For 15 crystals of space group P-3m1 we tabulate the formation energy and mean nearest-neighbour distance. These are computed results, obtained with PBE using GPAW. The mean atomic mass in the table is not a calculated result. It follows directly from the chemical formula.

```
crystal     mean atomic mass (u)  formation energy (eV/atom)  mean nearest-neighbour distance (Å)
Al2InF9                     28.3                     −3.1368                               1.8515
Cs3Bi2Br9                  109.7                     −1.3697                               3.0962
Cs3Sb2Br9                   97.2                     −1.3104                               3.0434
Sr2ZrGeS6                   53.1                     −1.2886                               2.5771
Hf2TiC2N                    73.8                     −1.2233                               2.2516
Zr2TiS6                     47.0                     −1.1770                               2.5272
Nb2GaAsS4                   57.3                     −0.7684                               2.5112
Al3Ni2                      39.7                     −0.6152                               2.4475
Ta5VC6                      85.6                     −0.6092                               2.2086
HfVAlC                      67.1                     −0.5402                               2.3114
BaSrIn4Bi4                 152.0                     −0.3787                               3.0495
Sn3TeS2                     91.3                     −0.3488                               2.9742
NiPd5Te6                   113.0                     −0.3209                               2.7692
MnFeSe2                     67.2                     −0.1899                               2.5231
W5Te8                      149.2                      0.3816                               2.7241
```

The mean nearest-neighbour distance ranges from 1.8515 Å for Al2InF9 up to 3.0962 Å for Cs3Bi2Br9. The mean atomic mass and the mean nearest-neighbour distance tend to rise together: a higher mean atomic mass mostly goes with a larger mean nearest-neighbour distance. The trend does not hold for Ta5VC6 and Zr2TiS6. Although the mean atomic mass of Ta5VC6 is higher (85.6 u against 47.0 u), its mean nearest-neighbour distance of 2.2086 Å is smaller than the 2.5272 Å of Zr2TiS6.